Films with (110) faces that contain germanium: density of states near the Fermi level and work function

The table holds 7 films with (110) faces that contain germanium with their density of states near the Fermi level and work function, all calculated with PBE using GPAW 26.7.0 with local orbitals.

| crystal | crystal structure | film | DOS within 0.2 eV of the Fermi level (states/eV per atom) | work function (eV) |
|---|---|---|---|---|
| LiMgAgGe(110) | – | 9 Å, Mg at the surface | 0.215 | 3.7 |
| LiInAgGe(110) | – | 9 Å, In at the surface | 0.266 | 3.6 |
| LiAgPdGe(110) | – | 9 Å, Pd at the surface | 0.332 | 4.2 |
| LiAg2Ge(110) | – | 9 Å, Ag at the surface | 0.334 | 4.2 |
| GePb(110) | zinc blende | 6.8 Å | 0.419 | 4.4 |
| W2MoSi4Ge2(110) | Imm2 | 9.3 Å | 0.481 | 4.6 |
| MoSiGe(110) | I4mm | 9.3 Å | 0.571 | 4.3 |

- Where the work function is larger, the density of states near the Fermi level is usually higher too. The rule is not strict.
- One exception is LiMgAgGe(110): its work function is larger than that of LiInAgGe(110) (3.7 eV against 3.6 eV), yet its density of states near the Fermi level is lower (0.215 states/eV per atom against 0.266 states/eV per atom).
- The density of states near the Fermi level runs from 0.215 states/eV per atom for LiMgAgGe(110) up to 0.571 states/eV per atom for MoSiGe(110).